# Calculated outward shift of the neighbours, density of states near the Fermi level and maximum shift of a host atom of point defects in crystals that contain hafnium

So far I have finished 9 point defects in crystals that contain hafnium. The table shows their outward shift of the neighbours, density of states near the Fermi level and maximum shift of a host atom, all calculated with r2SCAN+rVV10 in the unnamed code.

```
crystal,crystal structure,defect,mean outward shift of neighbours (Å),DOS within 0.4 eV of the Fermi level (states/eV per atom),max. shift of a host atom (Å)
Zr4HfC2N3,R3m,"Zr vacancy (site 2 of 4), cell of 29 atoms",0.1,0.2,0.15
ZrHf3C4,Pmmm,"Hf vacancy (site 1 of 2), cell of 31 atoms",0.1,0.2,0.12
Hf3NbC4,R-3m,"Hf vacancy (site 2 of 2), cell of 31 atoms",0.1,0.3,0.09
Hf5NbC6,P-3m1,"C vacancy (site 1 of 3), cell of 47 atoms",0.1,0.2,0.08
Hf2TaNbC4,C2/m,"Hf vacancy (site 3 of 3), cell of 31 atoms",0.1,0.2,0.08
Hf3ZnN,Cmcm,"Hf vacancy (14-fold site), cell of 29 atoms",0.1,0.6,0.16
ZrHfN2,P4/mmm,"Zr vacancy, +1% biaxial strain in the (001) plane, cell of 31 atoms",0.0,0.3,0.06
ZrHfTi2W8,P3m1,"W-on-Ti antisite (next to 3 Ti, 12 W and 1 Zr), cell of 36 atoms",0.0,0.5,0.01
HfTi4N5,R-3m,"Ti-on-Hf antisite, cell of 40 atoms",0.0,0.4,0.04
```

On the whole, a larger maximum shift of a host atom is mostly found in the crystals whose outward shift of the neighbours is larger. The maximum shift of a host atom ranges from 0.01 Å for the W-on-Ti antisite in ZrHfTi2W8 to 0.16 Å for the Hf vacancy in Hf3ZnN.